Calculations with PBEsol in GPAW gave the net spin moment per atom and formation energy shown here. The table contains 6 crystals that contain indium. The column with the mean atomic mass comes from the formula alone.

```
crystal         structure  net moment per atom (μB)  mean atomic mass (u)  formation energy (eV/atom)
In2Co3Cu3Ag3Pd       P3m1                      0.39                    86                        0.19
InCoAu           P6_3/mmc                      0.24                   124                        0.13
VMn3In2B4              Cm                      0.17                    49                       -0.26
V4InAuSe8           F-43m                      0.56                    82                       -0.54
MnIn4FeO8           F-43m                      0.65                    50                       -1.43
YInNi2O6               R3                      0.11                    42                       -1.68
```

The formation energy ranges from -1.68 eV/atom for YInNi2O6 to 0.19 eV/atom for In2Co3Cu3Ag3Pd. Crystals with a higher formation energy mostly have a higher mean atomic mass as well. This is a tendency, and exceptions occur. In2Co3Cu3Ag3Pd and InCoAu form an exception. The formation energy of In2Co3Cu3Ag3Pd is 0.19 eV/atom, against 0.13 eV/atom for InCoAu. The mean atomic mass of In2Co3Cu3Ag3Pd is 86 u, which is lower than the 124 u of InCoAu.